### Computed values of density, effective electron mass, formation energy and band gap for crystals that contain sodium

Listed below are the density, effective electron mass, formation energy and band gap of 10 crystals that contain sodium. None of the values is taken from experiment: each was calculated with r2SCAN, with the unnamed code used for the runs. Whether all of these crystals can actually be made is not shown by calculations of this kind, and some exist only on paper.

```
crystal,structure,density (g/cm³),electron mass (mₑ),formation energy (eV/atom),band gap (eV)
Na2PdI2Br4,I4/mmm,4.11,0.1,-0.93,0.4
NaLiSe2,P-3m1,3.46,0.3,-0.98,0.7
Na2Mg2SbP,Cm,2.41,0.2,-0.53,0.8
Na3VTe4,P-43m,2.44,2.7,-0.68,1.3
NaMgAlSe3,C2/c,3.52,0.2,-1.07,1.9
ThNaCuS3,Cmcm,5.06,1.1,-1.62,2.2
NaAlTe2,I-42d,3.74,0.2,-0.84,2.9
KNaTaAsO6,F-43m,6.21,0.4,-2.18,3.0
Cs3Na2Br5,I4/mmm,3.39,0.4,-1.92,4.3
NaLiAl2O4,C222_1,2.67,0.5,-2.87,4.9
```

The band gap ranges from 0.4 eV for Na2PdI2Br4 to 4.9 eV for NaLiAl2O4. On the whole, a higher formation energy is accompanied by a smaller band gap, though some exceptions occur. An exception to this is found in Na2Mg2SbP and Na2PdI2Br4. The formation energy of Na2Mg2SbP is higher (-0.53 eV/atom against -0.93 eV/atom), yet its band gap is larger, at 0.8 eV compared with 0.4 eV. The same is observed for Na3VTe4 relative to NaLiSe2: with -0.68 eV/atom against -0.98 eV/atom, the formation energy of Na3VTe4 is higher, and yet its band gap is larger, at 1.3 eV compared with 0.7 eV.